SIESTA 5.4.2 calculations at the AM05 level gave the surface energy and mean nearest-neighbour distance of 6 films with (111) faces shown in the table.

```
crystal	crystal structure	film	surface energy (J/m²)	mean nearest-neighbour distance (Å)
Fe(111)	bcc	10.5 Å	3.5	2.349
Ni(111)	fcc	8.0 Å	2.6	2.417
VZn3(111)	Cu3Au type	8.7 Å	2.4	2.551
NiCu3(111)	Cu3Au type	6.1 Å	2.2	2.470
Cu3Pt(111)	Cu3Au type	6.4 Å	2.0	2.554
Cu2O(111)	Pn-3m	4.9 Å	1.0	1.836
```

Fe(111) has the highest surface energy (3.5 J/m²) and Cu2O(111) the lowest (1.0 J/m²). The values show no clear connection between surface energy and mean nearest-neighbour distance.